# Films that contain copper: density of states near the Fermi level and work function

Calculated values (PBEsol+D3(BJ), GPAW) of the density of states near the Fermi level and work function are listed for 9 films that contain copper. Before these calculations, the structures had been relaxed with PBE.

| crystal | crystal structure | film | DOS within 0.2 eV of the Fermi level (states/eV per atom) | work function (eV) |
|---|---|---|---|---|
| Al3Cu2(10-11) | P-3m1 | 8.8 Å | 0.381 | 4.2 |
| Li2Zn3Cu(111) | – | 11 Å, Cu at the surface | 0.381 | 4.4 |
| Cu2AgSn(100) | Ama2 | 6.7 Å | 0.405 | 4.6 |
| CuAu(11-20) | WC type | 8.6 Å | 0.339 | 4.6 |
| ZnCu(110) | CsCl type | 18.8 Å | 0.272 | 4.7 |
| Cu2As(001) | P4/nmm | 17.8 Å | 0.412 | 4.8 |
| AlCu3(100) | Pmmn | 6.4 Å | 0.419 | 4.9 |
| CuO(101) | P4_2/mmc | 7.7 Å | 0.712 | 5.1 |
| CuAgS2(010) | P2_1/c | 4.7 Å | 0.987 | 6.0 |

In most cases, the crystal with the larger work function also has the higher density of states near the Fermi level. Counterexample: ZnCu(110) and Al3Cu2(10-11). Work function: 4.7 eV and 4.2 eV. Density of states near the Fermi level: 0.272 states/eV per atom and 0.381 states/eV per atom. So ZnCu(110) has the larger work function and yet the lower density of states near the Fermi level.